## Effective electron mass and minimum direct gap for a set of crystals of three elements

This table summarises the effective electron mass and minimum direct gap of 12 crystals of three elements. The values are not measured but were calculated with GLLB-SC in GPAW 26.7.0. The structures used here are those obtained from a previous relaxation with PBE. Of the quantities listed, only the mean atomic mass is independent of the calculations, since it is fixed by the formula.

| crystal | electron mass (mₑ) | minimum direct gap (eV) | mean atomic mass (u) |
|---|---|---|---|
| ZrHfO4 (P2_1) | 1.68 | 6.752 | 55.6 |
| AlGaO3 (R3) | 0.38 | 6.247 | 28.9 |
| KBrO3 (R3m) | 0.92 | 6.111 | 33.4 |
| Hf3SnO8 (Cmmm) | 0.57 | 5.380 | 65.2 |
| AlBiO3 (R3m) | 0.37 | 5.086 | 56.8 |
| GeSiC2 (P6_3mc) | 0.37 | 4.323 | 31.2 |
| HfSn3F10 (Pmmm) | 0.51 | 4.292 | 51.8 |
| SiGe3O8 (Immm) | 0.31 | 3.873 | 31.2 |
| Ti5SiN8 (I-4) | 1.27 | 2.490 | 27.1 |
| ZnIn2Se4 (I-42m) | 0.14 | 1.763 | 87.3 |
| Ga5SbP4 (Imm2) | 0.09 | 1.014 | 59.4 |
| Si6Ge5Sn (Cm) | 0.08 | 0.531 | 54.2 |

The effective electron mass and the minimum direct gap rise together in most cases, though not in every pair of crystals. One departure concerns Ti5SiN8 and AlGaO3. With an effective electron mass of 1.27 mₑ, Ti5SiN8 exceeds AlGaO3 (0.38 mₑ), while its minimum direct gap, at 2.490 eV, is smaller than that of AlGaO3, at 6.247 eV. The 6 crystals that contain oxygen have a mean minimum direct gap of 5.575 eV, compared with 2.402 eV for the remainder.